We look at 7 crystals of space group I-4 in this table. The formation energies were calculated with PBEsol, using ABINIT. The mean atomic mass is listed for comparison. It is worked out from the formula alone.

\begin{tabular}{lrr}
\hline
crystal & mean atomic mass (u) & formation energy (eV/atom) \\
\hline
Li2HgI4 & 103.15 & -1.002 \\
Ga4InSb5 & 100.25 & -0.110 \\
Ga5Sb4N & 84.97 & -0.102 \\
AlGaAg2Se4 & 78.54 & -0.489 \\
Ga4InAs5 & 76.83 & -0.287 \\
Ga4InP5 & 54.86 & -0.359 \\
Ga4InN5 & 46.37 & -0.480 \\
\hline
\end{tabular}

The mean atomic mass and the formation energy do not follow each other in any clear way in this set. Look at Ga4InN5 -0.480 eV/atom, Ga4InP5 -0.359 eV/atom, Ga4InAs5 -0.287 eV/atom, Ga4InSb5 -0.110 eV/atom. One element goes down the group, and the formation energy grows step by step.